I ran GLLB-SC calculations in GPAW for 9 crystals of four elements, and the table below gives the minimum direct gaps that came out of them. The geometries come from an earlier relaxation with r2SCAN+D3(BJ), not from these calculations. Unlike the other columns, the mean atomic mass was not calculated but simply taken from the formula.

| crystal | minimum direct gap (eV) | mean atomic mass (u) |
|---|---|---|
| ScH4NF4 (I4/mcm) | 10.62 | 13.9 |
| GeSnSe2S2 (C2/m) | 0.93 | 68.9 |
| Mo4Te2SeS5 (Cm) | 1.43 | 73.2 |
| Pt2Sn2SeS7 (Cm) | 2.05 | 77.6 |
| Sb4Te2Se3S (Cm) | 0.83 | 101.1 |
| WMoTe2Se2 (P-6m2) | 0.48 | 115.5 |
| BiSbTeSe2 (R3m) | 0.78 | 123.3 |
| BiSbTe2Se (C2/m) | 0.40 | 133.0 |
| Bi3SbTe3Se3 (Cm) | 0.56 | 136.8 |

The minimum direct gap tends to move opposite to the mean atomic mass, in the sense that crystals whose mean atomic mass is higher mostly have a smaller minimum direct gap. Pt2Sn2SeS7 and GeSnSe2S2 go against the trend. With a mean atomic mass of 77.6 u, Pt2Sn2SeS7 lies above GeSnSe2S2 at 68.9 u, while its minimum direct gap is larger, at 2.05 eV against 0.93 eV. Of all the crystals in the table, ScH4NF4 has the largest minimum direct gap, at 10.62 eV, while BiSbTe2Se has the smallest, at 0.40 eV.